We calculated the c-axis product of resistivity and mean free path, c-axis Drude plasma energy and volume per atom of 18 crystals that contain ruthenium with r2SCAN, running the calculations in the unnamed code. The table gathers the results.

```
crystal,structure,c-axis product of resistivity and mean free path (×10⁻¹⁶ Ω m²),c-axis Drude plasma energy (eV),volume per atom (Å³)
TiRuCN,P3m1,88.0,1.3,10.1
TiCuRuW,P4mm,46.6,2.2,14.3
TaAl3Ru2,P4mm,46.2,2.0,14.4
LaGaRu,P4/nmm,41.4,1.9,23.0
TiRuGe,P4/nmm,26.8,3.0,16.1
Al4CuRu,I422,17.5,4.3,15.2
TaNbRu3W,P4mm,16.8,3.5,15.6
CaRu2P2,I4/mmm,14.4,4.8,16.1
Al2CoRu,P4/mmm,13.7,5.0,12.3
Zr2RuN3,P-3m1,10.6,5.1,11.1
LaRu2Si2,I4/mmm,10.3,5.4,17.9
LuRu2Si2,I4/mmm,10.0,5.4,16.1
CuPtIrRu,P3m1,9.8,4.5,13.9
AlRhRuW,P4mm,9.5,5.6,14.0
HfPdRuSi2,I-4m2,9.0,6.1,15.3
HfTaNbRu3,P4mm,8.5,4.5,16.1
TaAl2Ru,I-4m2,7.1,6.1,15.1
TiNb2Ru3,P4/mmm,7.0,5.0,15.3
```

A mean c-axis Drude plasma energy of 5.6 eV for the 3 crystals that contain silicon stands against 3.9 eV for all the others. As a rough rule, crystals with a larger c-axis product of resistivity and mean free path tend to have a lower c-axis Drude plasma energy. LaRu2Si2 and HfTaNbRu3 run against this tendency. LaRu2Si2 has the larger c-axis product of resistivity and mean free path of the two (10.3 ×10⁻¹⁶ Ω m² and 8.5 ×10⁻¹⁶ Ω m²), while its c-axis Drude plasma energy is higher (5.4 eV and 4.5 eV).